## Silicon vacancies compared by outward shift of the neighbours and defect formation energy

The table below lists the outward shift of the neighbours and defect formation energy of 10 silicon vacancies, calculated with PBE in GPAW.

| crystal | crystal structure | defect | mean outward shift of neighbours (Å) | defect formation energy (eV) |
|---|---|---|---|---|
| Li2CdSiGe2 | R3m | Si vacancy, cell of 23 atoms | −0.52 | 0.3 |
| SiGe | Cm | Si vacancy (site 3 of 4), cell of 31 atoms | −0.33 | 2.1 |
| Si3Ge | P3m1 | Si vacancy (next to 3 Ge and 1 Si), −1.5% biaxial strain in the (0001) plane, cell of 35 atoms | −0.25 | 2.3 |
| Si9Ge5 | Cm | Si vacancy (site 6 of 9), cell of 27 atoms | −0.24 | 2.8 |
| Si4Ge3C | Pm | Si vacancy (site 1 of 8), cell of 31 atoms | −0.19 | 1.5 |
| Si3Ge2 | R3m | Si vacancy (site 5 of 6), cell of 39 atoms | −0.15 | 2.2 |
| Si11Ge | P3m1 | Si vacancy (site 10 of 11), cell of 35 atoms | −0.15 | 3.5 |
| SnGeSiC | R3m | Si vacancy, cell of 27 atoms | −0.01 | 2.3 |
| MoSi3C4 | P3m1 | Si vacancy (site 1 of 3), cell of 31 atoms | 0.22 | 6.4 |
| SiPbC2 | P-4m2 | Si vacancy, cell of 31 atoms | 0.43 | 7.0 |

- Of all the crystals listed, the Si vacancy in SiPbC2 comes out with the highest defect formation energy (7.0 eV), while the Si vacancy in Li2CdSiGe2 has the lowest (0.3 eV).
- The outward shift of the neighbours mostly rises along with the defect formation energy.
- The Si vacancy in Si9Ge5 does not fit this tendency. Its defect formation energy is higher than that of the Si vacancy in Si3Ge2 (2.8 eV against 2.2 eV), yet its outward shift of the neighbours is smaller (−0.24 Å against −0.15 Å).
- For the 4 crystals that contain carbon, the mean defect formation energy is 4.3 eV, while the other crystals average 2.2 eV.

Each defect is neutral, and its energy is taken relative to the pure elements, with which atoms are exchanged.